Calculated distance to the site's neighbours, change in volume per atom and maximum atomic spin moment of point defects in crystals that contain hafnium

This section reports distance to the site's neighbours, change in volume per atom and maximum atomic spin moment of 6 point defects in crystals that contain hafnium, computed with PBEsol in SIESTA.

| crystal | crystal structure | defect | mean distance to neighbours (Å) | change in volume (%) | max. spin moment of an atom (μB) |
|---|---|---|---|---|---|
| ZrHfO4 | P-4m2 | 25% Y | 2.2968 | 2.4 | 0.1 |
| HfSi3O8 | P2/m | 12.5% N | 1.9912 | 1.2 | 0.7 |
| BaSrHf2O6 | Cmmm | 8.33% N | 2.1296 | 1.1 | 0.6 |
| Ba3Hf2SnO9 | P-3m1 | N-doped, cell of 30 atoms | 2.1338 | 0.7 | 0.8 |
| ZrHf2TiO8 | P-42m | N-doped, cell of 24 atoms | 1.8775 | 0.7 | 0.4 |
| Sr2HfRuO6 | I4/m | 8.33% N | 1.9677 | 0.2 | 0.5 |

No clear relation between the maximum atomic spin moment and the change in volume per atom is apparent in this table.